Point defects in crystals that contain hafnium: maximum gap near the Fermi level and distance to the site's neighbours

The table lists the maximum gap near the Fermi level and distance to the site's neighbours of 8 point defects in crystals that contain hafnium. All values were calculated with PBE in the unnamed plane-wave code.

| crystal | crystal structure | defect | max. gap near the Fermi level (eV) | mean distance to neighbours (Å) |
|---|---|---|---|---|
| ZrHfTi2O8 | Pmm2 | F-doped, cell of 24 atoms | 2.5 | 2.247 |
| Ba2ZrHfO6 | P4/mmm | Sr-doped, cell of 40 atoms | 3.3 | 2.951 |
| HfGeO4 | I4_1/a | Bi-doped, cell of 24 atoms | 2.3 | 2.121 |
| Zr4HfO10 | I4/m | Nb-doped, cell of 60 atoms | 2.5 | 2.188 |
| HfTi3O8 | Immm | 16.7% Nb | 2.0 | 2.007 |
| ZrHfO4 | C2/m | 16.7% Sb | 2.4 | 2.144 |
| HfO2 | Pbca | 6.25% Zr | 3.9 | 2.170 |
| HfSn3O8 | C2/m | 4.17% N | 1.1 | 2.138 |

Sr-doped Ba2ZrHfO6 has the largest distance to the site's neighbours in the table, 2.951 Å. HfTi3O8 with 16.7% Nb has the smallest distance to the site's neighbours, 2.007 Å. The maximum gap near the Fermi level and the distance to the site's neighbours tend to rise together. A larger maximum gap near the Fermi level usually comes with a larger distance to the site's neighbours. Not every pair fits. For HfO2 with 6.25% Zr the maximum gap near the Fermi level is 3.9 eV and the distance to the site's neighbours is 2.170 Å. For F-doped ZrHfTi2O8 they are 2.5 eV and 2.247 Å. The distance to the site's neighbours of HfO2 with 6.25% Zr is smaller, although its maximum gap near the Fermi level is larger. The mean distance to the site's neighbours is 2.383 Å for the 4 crystals that contain zirconium, and 2.109 Å for the rest.